Density, elastic constant C11, Young's modulus and bulk modulus for a set of crystals that contain tellurium

Listed: density, elastic constant C11, Young's modulus and bulk modulus of 13 crystals that contain tellurium, computed with PET-OMat-S in UPET.

| crystal | structure | density (g/cm³) | C11 (GPa) | Young's modulus (GPa) | bulk modulus (GPa) |
|---|---|---|---|---|---|
| Cd6TeSeS4 | P3m1 | 4.929 | 68.66 | 42.1 | 47.3 |
| Na2Cd3Te4 | P-43m | 4.630 | 34.30 | 16.9 | 25.9 |
| Be4CdTeS4 | R3m | 3.728 | 133.06 | 74.3 | 58.0 |
| Lu2GeTe | I-42d | 6.340 | 39.16 | 9.9 | 38.0 |
| Na6GeTe | P-6m2 | 2.373 | 27.64 | 17.3 | 16.3 |
| Cd3HgTe2Se2 | P3m1 | 5.948 | 57.59 | 37.4 | 38.0 |
| GeSnTeS | R3m | 5.366 | 66.86 | 43.5 | 30.1 |
| CdSnTeS | P4/mmm | 5.955 | 68.94 | 59.7 | 47.8 |
| AlAgTe2 | I-42d | 5.146 | 57.16 | 43.1 | 42.2 |
| GeTe | R3m | 5.866 | 71.55 | 47.8 | 29.4 |
| Pb4Te3Se | P4/mmm | 7.843 | 60.66 | 46.7 | 35.5 |
| HgTe | P3_221 | 8.061 | 20.63 | 20.1 | 11.8 |
| CdTe | zinc blende | 5.477 | 44.07 | 33.9 | 34.2 |

No consistent trend links the density to the elastic constant C11 across these crystals. The highest density is found for HgTe (8.061 g/cm³), the lowest for Na6GeTe (2.373 g/cm³).